Computed minimum direct gaps of selected crystals of three elements

Listed here are the minimum direct gaps of 11 crystals of three elements, as obtained from TASK calculations run in GPAW. The crystal structures had been relaxed with r2SCAN+rVV10 before these calculations. One column, the mean atomic mass, comes from the formula rather than from the calculations.

| crystal | minimum direct gap (eV) | mean atomic mass (u) |
|---|---|---|
| Sn2TeSe (Pmn2_1) | 1.41 | 111.00 |
| CdSnO2 (P4mm) | 1.96 | 65.78 |
| W3Te5O (Cm) | 1.12 | 133.95 |
| W3Te5Se (Cm) | 1.26 | 140.94 |
| SnPbBr4 (P4/nmm) | 2.83 | 107.59 |
| W3Te5S (Cm) | 1.25 | 135.73 |
| Ge5Sn3Se8 (P1) | 1.52 | 84.44 |
| B3PN2 (R32) | 2.94 | 15.24 |
| B3AsN2 (R32) | 2.38 | 22.56 |
| W4Te7Se (Pm) | 1.03 | 142.29 |
| NiPSe3 (R-3) | 1.35 | 65.32 |

Of the crystals in the table, B3PN2 has the largest minimum direct gap (2.94 eV) and W4Te7Se the smallest (1.03 eV). There is a tendency for the mean atomic mass to be lower when the minimum direct gap is larger.

Compare SnPbBr4 with NiPSe3. The minimum direct gap of SnPbBr4 is larger (2.83 eV against 1.35 eV), while its mean atomic mass is higher (107.59 u against 65.32 u), contrary to the tendency. Going down a group in the series W3Te5O 1.12 eV, W3Te5S 1.25 eV, W3Te5Se 1.26 eV, the minimum direct gap increases at every step. The 5 crystals that contain tellurium have a mean minimum direct gap of 1.21 eV. For the others, the mean is 2.16 eV.